This table collects calculated formation energy and lattice parameter a for 9 crystals with the zinc-blende structure. The calculations used WC and were carried out in Quantum ESPRESSO 7.5. The mean atomic mass is computed from the formula and is not an output of the calculations.

| crystal | formation energy (eV/atom) | mean atomic mass (u) | a (Å) |
|---|---|---|---|
| HgTe | −0.11 | 164.1 | 6.5381 |
| AlSb | −0.14 | 74.4 | 6.1558 |
| ZnTe | −0.39 | 96.5 | 6.0689 |
| MgSe | −1.23 | 51.6 | 5.9400 |
| SiGe | 0.02 | 50.4 | 5.5378 |
| RuSi | 0.35 | 64.6 | 5.2678 |
| CoSi | 0.40 | 43.5 | 5.0305 |
| BAs | −0.01 | 42.9 | 4.7823 |
| TiN | −1.58 | 30.9 | 4.5577 |

Across the table, CoSi is at the top end of the formation energy range with 0.40 eV/atom, and TiN is at the bottom end with −1.58 eV/atom. The data give no clear connection between lattice parameter a and formation energy.